**Crystals of two elements: density of states near the Fermi level, mean nearest-neighbour distance, Fermi velocity and density**

Given: the density of states near the Fermi level, mean nearest-neighbour distance, Fermi velocity and density of 9 crystals of two elements, as calculated with rSCAN in VASP.

```
crystal  structure  DOS within 0.2 eV of the Fermi level (states/eV per atom)  mean nearest-neighbour distance (Å)  mean Fermi velocity (×10⁵ m/s)  density (g/cm³)
HfN      rock salt                                                      0.293                                2.254                          11.220           13.965
HfRu     CsCl type                                                      0.189                                2.791                           7.733           13.873
TaMo          Cmmm                                                      0.684                                2.743                           6.837           13.766
ReW3        P4/mmm                                                      0.609                                2.718                           5.799           19.822
HfB           Cmcm                                                      0.430                                2.206                           5.061           12.248
YIn      CsCl type                                                      0.478                                3.250                           4.801            6.402
YHg      CsCl type                                                      0.805                                3.212                           4.567            9.425
IrMo     CsCl type                                                      1.831                                2.710                           4.220           15.623
LaI2      fluorite                                                      1.952                                3.394                           1.318            5.419
```

Crystals with a larger mean nearest-neighbour distance mostly have a lower density. An exception: ReW3 has a larger mean nearest-neighbour distance than HfB (2.718 Å against 2.206 Å), and still its density of 19.822 g/cm³ is higher than that of HfB, 12.248 g/cm³.